For 17 point defects in crystals that contain tungsten we calculated the distance to the site's neighbours and change in volume per atom with PET-OMat-S in UPET, and the results are gathered in the table below.

```
crystal,crystal structure,defect,mean distance to neighbours (Å),change in volume (%)
WMoC2,Pmm2,6.25% P,2.32,2.5
W2MoSi4Ge2,Cm,"Sb-doped, cell of 27 atoms",2.75,2.0
TiTaW2,P2/m,6.25% Bi,3.06,1.7
W3MoSi8,Cmmm,12.5% Ge,2.67,1.5
NbW3B4,Amm2,"N-doped, cell of 24 atoms",2.03,1.2
AlWMo2,Heusler,12.5% Hg,2.78,1.1
WO3,P4/nmm,12.5% Fe,1.96,0.9
W3Mo2Si6Ge4,I4mm,25% As,2.78,0.8
Co3W,P6_3/mmc,"Cu-doped, cell of 24 atoms",2.56,0.7
W3Si5Ge,Cm,"Ga-doped, cell of 27 atoms",2.67,0.7
WMoN2,P3m1,12.5% Ta,2.18,0.5
W,bcc,3.12% Nb,2.78,0.3
W4Si5Ge3,Amm2,"As-doped, cell of 24 atoms",2.71,0.2
Ta3W4Mo,Pmm2,8.33% Nb,2.89,0.0
W3Si4Ge2,I4/mmm,25% Al,2.68,-0.1
W2As3,C2/m,16.7% Si,2.56,-1.7
SrWO4,I4_1/a,"Sc-doped, cell of 24 atoms",2.38,-11.1
```

In this table the distance to the site's neighbours and the change in volume per atom show no clear relation to each other. Looking at the change in volume per atom, the values span from -11.1 % for Sc-doped SrWO4 to 2.5 % for WMoC2 with 6.25% P.